For 13 crystals that contain platinum, I computed the electron–phonon coupling constant, phonon-limited resistivity at 300 K and longitudinal speed of sound with the unnamed code at the r2SCAN level, and the results are collected in the following table.

| crystal | structure | electron–phonon coupling λ | resistivity from phonons at 300 K (μΩ cm) | longitudinal speed of sound (km/s) |
|---|---|---|---|---|
| PtGe2 | Pnnm | 0.45 | 27.76 | 4.43 |
| PtSi2 | Pnnm | 0.42 | 27.25 | 5.51 |
| InPt3 | Cu3Au type | 0.43 | 21.43 | 4.18 |
| GaAgPtRu | F-43m | 0.43 | 19.98 | 4.45 |
| NiPtSi2 | Pmn2_1 | 0.31 | 15.91 | 5.57 |
| PtWGe2 | Heusler | 0.33 | 14.70 | 4.50 |
| YPt3 | Cu3Au type | 0.28 | 13.87 | 4.22 |
| Al3NiPtIr | P4mm | 0.43 | 12.99 | 5.34 |
| CuAgPt | half-Heusler | 0.13 | 11.67 | 3.75 |
| Ga2Pt | antifluorite | 0.69 | 10.86 | 3.93 |
| PdPtGe | I-4m2 | 0.25 | 6.14 | 4.31 |
| CoPtSi | half-Heusler | 0.15 | 3.98 | 5.38 |
| ZnPt | P4/mmm | 0.16 | 3.19 | 4.38 |

At 5.57 km/s, the longitudinal speed of sound of NiPtSi2 is the highest in the set. The lowest longitudinal speed of sound belongs to CuAgPt, with 3.75 km/s. I find no clear connection between the longitudinal speed of sound and the phonon-limited resistivity at 300 K of these crystals. PtSi2 and NiPtSi2 have nearly the same longitudinal speed of sound (5.51 km/s and 5.57 km/s), yet their phonon-limited resistivities at 300 K differ clearly: 27.25 μΩ cm against 15.91 μΩ cm. The 3 crystals that contain silicon have a mean longitudinal speed of sound of 5.49 km/s, and the others one of 4.35 km/s.